Table of elastic constant C33, elastic constant C12 and mean nearest-neighbour distance for crystals that contain lithium

Calculations with MACE-MPA-0 in MACE gave the elastic constant C33, elastic constant C12 and mean nearest-neighbour distance shown here for 13 crystals that contain lithium.

| crystal | C33 (GPa) | C12 (GPa) | mean nearest-neighbour distance (Å) |
|---|---|---|---|
| Li2LaAl3 (P6/mmm) | 110.5 | 29 | 2.795 |
| LiMgGa2Ge2 (P3m1) | 61.0 | 59 | 2.695 |
| Li4GaAu2Pb (R3m) | 75.1 | 32 | 2.687 |
| Li4AlCu2Ag (R-3m) | 91.5 | 34 | 2.588 |
| Li2Pd3Se8S (R-3m) | 53.5 | 37 | 2.543 |
| LiGa4Fe6 (R-3m) | 243.4 | 92 | 2.468 |
| Li2TaOsS6 (R3) | 81.5 | 33 | 2.326 |
| LiAgB2Se4 (I-4) | 67.7 | 51 | 2.231 |
| CsLi6BiO6 (R-3m) | 185.0 | 58 | 2.114 |
| Li2HfN2 (P-3m1) | 257.1 | 60 | 2.113 |
| LiTi2BiO6 (P4/mmm) | 301.3 | 90 | 2.090 |
| Li2NbOsO6 (R-3) | 205.9 | 68 | 1.981 |
| Li2ZrMoO6 (R3) | 201.7 | 61 | 1.969 |

- Where the mean nearest-neighbour distance is larger, the elastic constant C12 is mostly lower.
- The tendency does not hold in every case. Compare LiMgGa2Ge2 and Li2TaOsS6: the former has the larger mean nearest-neighbour distance (2.695 Å against 2.326 Å), but its elastic constant C12 is higher (59 GPa against 33 GPa).
- Mean elastic constant C12: 69 GPa for the 4 crystals that contain oxygen, 47 GPa for the rest.
- For Li2HfN2 and LiTi2BiO6, the mean nearest-neighbour distance is 2.113 Å and 2.090 Å respectively, nearly the same, whereas the elastic constant C12 is 60 GPa and 90 GPa.
- The highest elastic constant C12 in the table belongs to LiGa4Fe6 (92 GPa), the lowest elastic constant C12 to Li2LaAl3 (29 GPa).